The values of minimum direct gaps shown here for 11 crystals of three elements were obtained from calculations with PBE, run in GPAW 26.7.0. The mean atomic mass is not a result of the calculations, but follows directly from the chemical formula.

| crystal | minimum direct gap (eV) | mean atomic mass (u) |
|---|---|---|
| Cs2SiF6 (Fm-3m) | 7.0 | 45.3 |
| SrCaBr4 (R-3m) | 4.2 | 74.6 |
| ZrHfO4 (P2_1/c) | 3.7 | 55.6 |
| Ta2Zn2O7 (C2/m) | 3.5 | 55.0 |
| BaSrO2 (P4/mmm) | 2.3 | 64.2 |
| Zr3Si3N8 (P-6) | 2.1 | 33.6 |
| Cd5PbSe6 (P3m1) | 0.8 | 103.6 |
| GePb3Te4 (P4/mmm) | 0.6 | 150.6 |
| AlIn3N4 (P-43m) | 0.5 | 53.4 |
| Zn4Se3O (P-43m) | 0.3 | 64.3 |
| WMoO6 (Pmma) | 0.2 | 47.0 |

Within this set, there is no evident tendency linking mean atomic mass with minimum direct gap. Of all the entries, Cs2SiF6 reaches the largest minimum direct gap and WMoO6 the smallest, with 7.0 eV and 0.2 eV respectively.